Here we have 11 crystals of four elements. For each one, the formation energy, density and mean nearest-neighbour distance were calculated with PBE in VASP.

```
crystal     structure  formation energy (eV/atom)  density (g/cm³)  mean nearest-neighbour distance (Å)
Al2In6Te7S       Amm2                       -0.35            5.431                               2.8593
IrMoSiGe         Pmm2                       -0.18           11.287                               2.6179
LaNiHgSi         Cmmm                       -0.51            8.477                               2.5971
HfTa3As2C2       P3m1                       -0.31           12.509                               2.3981
Co2PdRuSi8     P4/mmm                       -0.37            5.362                               2.3451
SrFeS2N        P4/mmm                       -0.52            4.321                               2.2954
Hf3VCN3          Amm2                       -1.40           11.814                               2.2105
YSc2AlN4         C2/m                       -1.53            4.640                               2.2071
MgCdSn2O4        P3m1                       -1.35            5.040                               2.1430
SrAl2PbO6         R32                       -2.28            6.691                               2.0041
MnSnSb2O8        C2/m                       -1.28            5.149                               1.9354
```

- IrMoSiGe has the highest formation energy here, -0.18 eV/atom. SrAl2PbO6 has the lowest, -2.28 eV/atom.
- The mean nearest-neighbour distance and the formation energy tend to move together. A larger mean nearest-neighbour distance usually comes with a higher formation energy. There can be exceptions.
- YSc2AlN4 and MnSnSb2O8 break the pattern. The mean nearest-neighbour distance of YSc2AlN4 is larger: 2.2071 Å against 1.9354 Å. But its formation energy is lower: -1.53 eV/atom against -1.28 eV/atom.
- Group the crystals. The 3 that contain oxygen have a mean formation energy of -1.64 eV/atom. The remaining ones have a mean of -0.65 eV/atom.